The table below lists the density and density of states at the Fermi level of 9 crystals that contain molybdenum, all calculated with PBE in the unnamed code. Volumes from PBE tend to be a little larger than measured ones, which makes the densities slightly low.

```
crystal            density (g/cm³)  DOS at the Fermi level (states/eV per atom)
TaMo (Cmmm)                 13.610                                          0.7
Ta2GaMo (Heusler)           13.033                                          1.4
MoSb (CsCl type)             9.857                                          0.9
InMo (CsCl type)             9.618                                          1.0
NbMo (Cmmm)                  9.331                                          0.6
IrMoO4 (Cmmm)                8.717                                          0.4
WMoO4 (Cmmm)                 8.503                                          0.3
Ti2TaMoCN3 (P3m1)            8.486                                          0.6
RbYMo2O6 (P4/mmm)            6.098                                          0.4
```

For density, the extremes are TaMo (13.610 g/cm³), with the highest value, and RbYMo2O6 (6.098 g/cm³), with the lowest value. There is a general tendency for the density of states at the Fermi level to be higher in crystals whose density is higher. Exceptions exist. For TaMo, the density is 13.610 g/cm³ and the density of states at the Fermi level 0.7 states/eV per atom, for InMo they are 9.618 g/cm³ and 1.0 states/eV per atom, so the density of TaMo is higher while its density of states at the Fermi level is lower. The 3 crystals that contain tantalum have a mean density of 11.710 g/cm³. The rest average 8.687 g/cm³.